Calculations with HSE06, carried out in the unnamed plane-wave code, give the change in volume per atom, gap between filled and empty levels and distance to the site's neighbours of the 10 point defects in crystals that contain aluminium listed below.

```
crystal,crystal structure,defect,change in volume (%),gap between filled and empty levels (eV),mean distance to neighbours (Å)
AlAgS2,P3m1,2.78% Te,1.30,2.4,2.62
Al6Ge5,R-3c,"Ga-doped, cell of 66 atoms",0.03,0.0,2.59
BaAl2O4,P6_322,8.33% Pb,2.45,1.5,2.11
Al2Ru,Fddd,"In-doped, cell of 48 atoms",1.07,0.6,2.71
AlGaCu2S4,I-42m,6.25% Zn,1.02,0.0,2.34
Al4Ga2Sb5As,P3m1,"Si-doped, cell of 48 atoms",-0.04,0.0,2.65
AlAs,zinc blende,6.25% Bi,2.08,1.8,2.66
Al6C3N2,R-3m,"Ga-doped, cell of 44 atoms",0.34,0.3,1.93
AlAgO2,Pna2_1,"Ga-doped, cell of 32 atoms",0.84,2.3,1.84
BaAl2Se2S2,Cccm,25% As,0.53,1.0,2.46
```

A tendency can be seen for the change in volume per atom to be larger in crystals whose gap between filled and empty levels is larger. An exception to the tendency is found in AlAgS2 with 2.78% Te and BaAl2O4 with 8.33% Pb, where the gap between filled and empty levels is larger for AlAgS2 with 2.78% Te (2.4 eV versus 1.5 eV) while the change in volume per atom of AlAgS2 with 2.78% Te is smaller (1.30 % versus 2.45 %).